### Computed values for crystals that contain nitrogen: effective electron mass and density

The table lists the effective electron mass and density of 9 crystals that contain nitrogen. The values were calculated with r2SCAN in the unnamed code.

| crystal | electron mass (mₑ) | density (g/cm³) |
|---|---|---|
| Y2Sc5InN8 (P4/mmm) | 0.281 | 5.257 |
| HfCdN2 (P3m1) | 0.228 | 9.708 |
| TiGeN2O (Cc) | 2.146 | 3.555 |
| SiGe4SnN8 (Pm) | 0.270 | 5.171 |
| Mg3ZnC4N8 (R-3m) | 0.634 | 2.870 |
| Y3ScAl4In4N12 (P3m1) | 0.540 | 6.249 |
| MgGeAsN (P3m1) | 0.312 | 4.299 |
| GaAlN2 (P-4m2) | 0.263 | 4.750 |
| ScAl2GaN4 (Pm) | 0.325 | 4.019 |

The lowest density is found for Mg3ZnC4N8, with 2.870 g/cm³. The highest is found for HfCdN2, with 9.708 g/cm³. Most crystals with a larger effective electron mass show a lower density. Y3ScAl4In4N12 goes against this tendency when set beside GaAlN2. Its effective electron mass is larger (0.540 mₑ against 0.263 mₑ). Its density is higher (6.249 g/cm³ against 4.750 g/cm³).